# Table of Poisson's ratio, shear modulus and Debye temperature for crystals that contain gallium

Calculated Poisson's ratio, shear modulus and Debye temperature are given below for 9 crystals that contain gallium. All values were obtained with PBEsol using the unnamed plane-wave code.

```
crystal,Poisson's ratio,shear modulus (GPa),elastic Debye temperature (K)
Cs2LiGaH6 (P-3m1),0.2113,14.7,261.3
Ga2SbAs (P-4m2),0.2495,35.4,285.7
Ga6P5N (P31m),0.2512,56.8,448.8
Ga6Sb3AsP2 (Pmm2),0.2522,37.6,306.1
HfZn3AlGa2 (C2/m),0.2528,52.6,340.9
Al2GaInP4 (Pm),0.2783,41.8,412.5
AlGa3Cd4As4S4 (R3m),0.3055,29.1,282.9
Ga2Ag2TeSe3 (Fmm2),0.3583,17.5,196.8
LaGa2Ag3O6 (C2/m),0.3610,38.0,325.4
```

Where the Debye temperature is higher, the shear modulus is usually higher too, although the relation is not strict. The tendency does not hold for Cs2LiGaH6 and Ga2Ag2TeSe3. Although Cs2LiGaH6 has a higher Debye temperature (261.3 K, against 196.8 K for Ga2Ag2TeSe3), its shear modulus of 14.7 GPa is lower than the 17.5 GPa of Ga2Ag2TeSe3.